# How films with (11-20) faces compare in electron affinity, ionisation energy and minimum direct gap

What follows are the calculated electron affinity, ionisation energy and minimum direct gap of 9 films with (11-20) faces. The method was LDA, and the program was SIESTA 5.4.2. These calculations start from structures relaxed with HSE06.

\begin{tabular}{lrrrrr}
\hline
crystal & crystal structure & film & electron affinity (eV) & ionisation energy (eV) & minimum direct gap (eV) \\
\hline
Zn2Cd2SeS3(11-20) & R3m & 4.0 Å & 3.611 & 6.123 & 2.5 \\
CuScO2(11-20) & R-3m & 8.0 Å & 2.314 & 4.588 & 2.3 \\
MgSnPbSe3(11-20) & P3m1 & 4.1 Å & 3.354 & 5.129 & 1.9 \\
ZnHgS2(11-20) & R3m & 7.9 Å & 4.489 & 6.069 & 1.6 \\
ZnInAsSe(11-20) & R3m & 8.3 Å & 4.122 & 5.447 & 1.3 \\
ZnInAsTe(11-20) & R3m & 8.6 Å & 4.109 & 5.211 & 1.1 \\
RbGaSbH(11-20) & P3m1 & 6.5 Å & 2.680 & 3.672 & 1.0 \\
BaMg2As2(11-20) & P-3m1 & 6.7 Å & 3.074 & 3.668 & 0.9 \\
Mg3N2(11-20) & R-3c & 5.4 Å & 2.337 & 2.688 & 0.4 \\
\hline
\end{tabular}

As a rule, the ionisation energy is higher where the minimum direct gap is larger. The tendency does not hold for CuScO2(11-20) and ZnInAsSe(11-20). Of the two, CuScO2(11-20) has the larger minimum direct gap, at 2.3 eV compared with 1.3 eV. But its ionisation energy of 4.588 eV is lower than the 5.447 eV of ZnInAsSe(11-20).

The minimum direct gap spans a range from 0.4 eV for Mg3N2(11-20) to 2.5 eV for Zn2Cd2SeS3(11-20). The mean minimum direct gap comes to 1.9 eV for the 3 crystals that contain selenium. It comes to 1.2 eV for all the others.